FLEUR calculations at the PBE level were carried out for 9 crystals that contain lutetium, and the resulting degrees of spin polarisation near the Fermi level are tabulated below. Prior to these calculations, all structures were relaxed using PBEsol. Unlike the other values, the mean atomic mass follows from the chemical formula.

```
crystal      structure  degree of spin polarisation (%)  mean atomic mass (u)
LuMnRh2        Heusler                               45                 108.9
LuFe2Pb2        I4/mmm                               10                 140.2
EuLuCl6            P-6                               98                  67.5
LuMn2      cubic Laves                               32                  94.9
CaLu2CrO6          R-3                              100                  53.8
DyLuFe4          F-43m                               55                  93.5
LuCo2      cubic Laves                               52                  97.6
LuVHg             I4mm                               27                 142.2
LuCo3Ag2        P6/mmm                               53                  94.6
```

The mean atomic mass is mostly lower where the degree of spin polarisation near the Fermi level is higher. This tendency is not followed by LuMnRh2 and LuMn2. Although LuMnRh2 has the higher degree of spin polarisation near the Fermi level (45 % against 32 %), its mean atomic mass is higher (108.9 u against 94.9 u). The highest degree of spin polarisation near the Fermi level in the table is found for CaLu2CrO6 (100 %), the lowest for LuFe2Pb2 (10 %).